Calculated volume per atom and density of elemental crystals

Calculations with r2SCAN+D4 in VASP gave volume per atom and density for 19 elemental crystals. The results are listed below.

| crystal | volume per atom (Å³) | density (g/cm³) |
|---|---|---|
| B (Pmmn) | 8.66 | 2.07 |
| C (C2/m) | 8.74 | 2.28 |
| Si (hcp) | 13.44 | 3.47 |
| Rh (P6_3/mmc) | 13.66 | 12.51 |
| Pt (hcp) | 15.34 | 21.12 |
| Ni (diamond) | 16.03 | 6.08 |
| Ag (bcc) | 17.20 | 10.41 |
| Au (hcp) | 17.40 | 18.80 |
| Mg (hcp) | 22.31 | 1.81 |
| Ge (diamond) | 22.64 | 5.33 |
| Li (P4_132) | 22.67 | 0.51 |
| Sn (I4/mmm) | 26.98 | 7.31 |
| Sb (I4/mmm) | 27.28 | 7.41 |
| Pb (bcc) | 30.28 | 11.36 |
| Bi (bcc) | 30.72 | 11.30 |
| I (bcc) | 35.32 | 5.97 |
| I (Fmmm) | 38.97 | 5.41 |
| Rb (bcc) | 93.77 | 1.51 |
| Cs (fcc) | 121.79 | 1.81 |

Pt has the highest density in the table, 21.12 g/cm³. The lowest density belongs to Li, with 0.51 g/cm³. Here the density says little about the volume per atom. No clear trend is seen. Mean atomic mass (u) divided by volume per atom (Å³) gives the density. A factor of 1.6605 turns this into g/cm³.